**Calculated Young's modulus, volume per atom and bulk modulus of crystals of three elements**

The Young's modulus, volume per atom and bulk modulus of 8 crystals of three elements are given below. These values come from calculations with EAM in LAMMPS.

```
crystal   structure  Young's modulus (GPa)  volume per atom (Å³)  bulk modulus (GPa)
Al2CuAg2        R3m                   91.3                15.964              104.94
Al2CuAg2       C2/m                  101.3                15.941              122.61
AlNi2W      Heusler                  131.4                13.711              151.42
Fe5Co4Ni       R-3m                  168.8                11.402              175.60
Au2PdPt       P-6m2                  105.1                15.986              190.36
Ni6PdPt      P4/mmm                  181.9                11.713              190.72
Co2NiPt3       C2/m                  174.9                12.825              225.85
FePd2Pt3       Pmmm                  176.9                14.151              256.87
```

Next we compare the Young's modulus with the bulk modulus. Crystals with a higher Young's modulus mostly have a higher bulk modulus as well. An exception to the trend: AlNi2W has a higher Young's modulus than Au2PdPt (131.4 GPa against 105.1 GPa), but a lower bulk modulus (151.42 GPa against 190.36 GPa). Look at the column for the Young's modulus. Its largest entry, 181.9 GPa, is that of Ni6PdPt. Its smallest entry, 91.3 GPa, is that of Al2CuAg2 (R3m). Split the table into two groups. The 3 crystals that contain aluminium have a mean Young's modulus of 108.0 GPa. The others have a mean of 161.5 GPa.